# Density of states near the Fermi level and maximum atomic spin moment calculated for point defects in crystals that contain cobalt

We calculated the density of states near the Fermi level and maximum atomic spin moment of 11 point defects in crystals that contain cobalt with LAK, using VASP, and collect the results in the table below. The crystal structures used in these calculations had been relaxed beforehand with PBE.

| crystal | crystal structure | defect | DOS within 0.4 eV of the Fermi level (states/eV per atom) | max. spin moment of an atom (μB) |
|---|---|---|---|---|
| TaNbCo4 | F-43m | Ta vacancy, cell of 23 atoms | 0.865 | 1.99 |
| Co | fcc | 6.25% Ru | 0.590 | 1.99 |
| Mn2CoSi | F-43m | Mn vacancy (next to 4 Mn and 4 Si), cell of 31 atoms | 0.523 | 3.56 |
| Co2Ni9Pt | P4/mmm | 11.1% Cu | 0.896 | 2.12 |
| FeCoMo4B4 | P4/m | 25% Ga | 0.496 | 2.75 |
| TiNbCo4 | F-43m | W-doped, cell of 24 atoms | 1.010 | 1.74 |
| Co3Ir | P6_3/mmc | Pd-doped, cell of 24 atoms | 0.721 | 2.06 |
| Al4CoRhRu2 | P4/mmm | 25% Mo | 0.324 | 1.80 |
| Al2CoNi | Imm2 | Co vacancy (site 3 of 3), cell of 23 atoms | 0.323 | 1.19 |
| Zr2FeCo3 | R-3m | 25% Na | 0.692 | 2.77 |
| FeCo | CsCl type | 25% Ru | 0.240 | 3.15 |

The density of states near the Fermi level and the maximum atomic spin moment vary largely independently of one another in the present data.